Calculated density and volume per atom are given for 19 crystals of space group P6/mmm, using MACE-MPA-0 as implemented in MACE. Mean atomic masses follow directly from the chemical formulae and were not computed.

```
crystal   density (g/cm³)  volume per atom (Å³)  mean atomic mass (u)
YIr3B2              14.07                13.513                114.53
Hf                  13.30                22.279                178.49
LaIr3Ge2            13.29                17.928                143.47
GaIr3Ge2            12.80                17.115                131.94
Ir6MoSi6            12.62                14.345                109.06
RhPb                11.95                21.548                155.06
CoPb                11.69                18.896                133.07
Hg                  11.08                30.070                200.59
LuB2                 9.76                11.151                 65.53
CoSn                 8.75                16.861                 88.82
CdCo6Ge6             8.58                13.431                 69.37
InNi                 8.17                17.634                 86.76
LaRu3Si2             8.13                16.970                 83.05
CoGe                 7.97                13.711                 65.78
LaCu5                7.82                16.164                 76.11
Lu2O3                7.69                17.185                 79.59
KIn9Co2              6.70                24.599                 99.20
NbB2                 6.64                 9.540                 38.18
KZn9Co2              5.69                18.143                 62.12
```

Densities range from 5.69 g/cm³ for KZn9Co2 to 14.07 g/cm³ for YIr3B2. A higher density mostly goes with a higher mean atomic mass, though not in every case. For LuB2 and KIn9Co2, the trend is reversed: 9.76 g/cm³ against 6.70 g/cm³ in density, but 65.53 u against 99.20 u in mean atomic mass, so the mean atomic mass of LuB2 is lower. Although its atoms are heavier, KIn9Co2 is the less dense of the two. The reason is its larger volume per atom, 24.599 Å³ against 11.151 Å³ for LuB2, since density equals mean atomic mass over volume per atom. The series CoGe 7.97 g/cm³, CoSn 8.75 g/cm³, CoPb 11.69 g/cm³ shows density growing with every step down the group. Among the 4 crystals that contain iridium, the mean density is 13.20 g/cm³. For all others it is 8.93 g/cm³.